**Table of minimum direct gaps for crystals that contain tin**

For 8 crystals that contain tin, the minimum direct gaps were calculated with PBEsol using GPAW, and the results are given in the following table. Relaxation of the crystal structures had been carried out beforehand with rev-vdW-DF2. Unlike the other columns, the mean atomic mass was taken from the formula rather than calculated.

```
crystal            minimum direct gap (eV)  mean atomic mass (u)
BaSnO2 (Pma2)                         1.65                    72
MgSn2O3 (P4/nmm)                      1.58                    52
GeSnS2 (Pmc2_1)                       1.15                    64
GeSnSe2 (Pmc2_1)                      0.82                    87
Sn2SeS (Pmn2_1)                       0.70                    87
Sn2SeS (Amm2)                         0.67                    87
Ge2Sn2TeSe3 (Pm)                      0.55                    93
Zn2SnTeSe2 (P3m1)                     0.52                    89
```

Of the crystals in the table, BaSnO2 had the largest minimum direct gap, at 1.65 eV, and Zn2SnTeSe2 the smallest, at 0.52 eV. On the whole, where the mean atomic mass was higher, the minimum direct gap was smaller. This tendency did not hold for BaSnO2 and MgSn2O3. Although BaSnO2 had the higher mean atomic mass (72 u against 52 u), its minimum direct gap of 1.65 eV was larger than the 1.58 eV of MgSn2O3. A mean minimum direct gap of 0.65 eV was found for the 5 crystals that contain selenium, against 1.46 eV for the rest.